For 13 crystals that contain scandium we calculated the Debye temperature and effective electron mass with PBEsol, using Quantum ESPRESSO 7.5. The results are collected in the table below.

```
crystal,structure,elastic Debye temperature (K),electron mass (mₑ)
LaSc2S4I,P4/mmm,225,0.761
Y3ScPt4Sb4,P-43m,280,0.086
CuScO2,P6_3/mmc,458,0.992
ScInO3,P6_3/mmc,481,0.295
YScIn2N4,R-3m,532,0.375
YScIn2N4,R3m,560,0.380
YScSi2O7,C2,596,1.834
ScAlGa2O6,R3,667,0.378
ScB3N4,P-43m,753,0.502
Sc4InN5,I4/m,758,0.562
Sc2GaN3,I4/mmm,789,0.235
ScPO4,Cmmm,873,0.517
ScAlN2,R-3m,946,0.354
```

No clear trend links Debye temperature to effective electron mass in this set of crystals. Averaged over the 5 crystals that contain oxygen, the effective electron mass is 0.803 mₑ, compared with 0.407 mₑ for the remaining crystals. The effective electron mass spans a range from 0.086 mₑ for Y3ScPt4Sb4 up to 1.834 mₑ for YScSi2O7.